Using CP2K 2026.2 with LDA, we calculated the minimum direct gaps of 8 crystals of space group P2/m. Here are the numbers. All calculations start from structures relaxed with r2SCAN. The mean atomic mass column is derived from the formula alone and is not part of the computed results.

| crystal | mean atomic mass (u) | minimum direct gap (eV) |
|---|---|---|
| Y6ScGaN8 | 47.51 | 0.222 |
| Y3Sc2GaN6 | 42.53 | 0.280 |
| YSc4GaN6 | 35.21 | 0.200 |
| Y3Sc2BN6 | 37.62 | 0.214 |
| AlIn3Cu4O8 | 47.10 | 0.447 |
| Si3Sn | 50.74 | 0.281 |
| ZrTi3O8 | 30.23 | 1.877 |
| Y3Sc2InN6 | 46.29 | 0.437 |

Comparing the mean atomic mass with the minimum direct gap across the table shows no clear pattern. Of all the crystals listed, ZrTi3O8 has the largest minimum direct gap at 1.877 eV, while YSc4GaN6 has the smallest at 0.200 eV.